This table gives calculated change in volume per atom, substitution energy and distance to the site's neighbours for 9 phosphorus-doped crystals that contain carbon. The method is MACE-MPA-0, and the program is MACE.

| crystal | crystal structure | defect | change in volume (%) | substitution energy (eV) | mean distance to neighbours (Å) |
|---|---|---|---|---|---|
| Hf5C2N3 | R-3m | P-doped, cell of 30 atoms | 3.012 | 2.52 | 2.4622 |
| Si2SnC3 | Cm | P-doped, cell of 24 atoms | 0.021 | 1.43 | 1.8958 |
| Si4SnC5 | Cm | P-doped, cell of 30 atoms | 3.202 | 1.39 | 2.1848 |
| Si3GeC2 | I-4m2 | P-doped, cell of 30 atoms | 3.820 | 0.98 | 2.2449 |
| TaNbC2 | R-3m | P-doped, cell of 28 atoms | 2.521 | 0.72 | 2.4134 |
| MoSiC2 | P-4m2 | P-doped, cell of 32 atoms | -2.030 | -0.21 | 1.8281 |
| Nb2AsC | P6_3/mmc | P-doped, cell of 32 atoms | -0.762 | -0.43 | 2.6568 |
| Si2GeC | P6_3mc | P-doped, cell of 32 atoms | 6.245 | -0.45 | 2.2999 |
| Si2Ge2SnC | P3m1 | P-doped, −2% biaxial strain in the (0001) plane, cell of 24 atoms | -0.557 | -0.51 | 2.2990 |

Knowing the substitution energy of a crystal here says little about its distance to the site's neighbours. Defect energies here are for neutral defects, with atoms exchanged against the pure elements.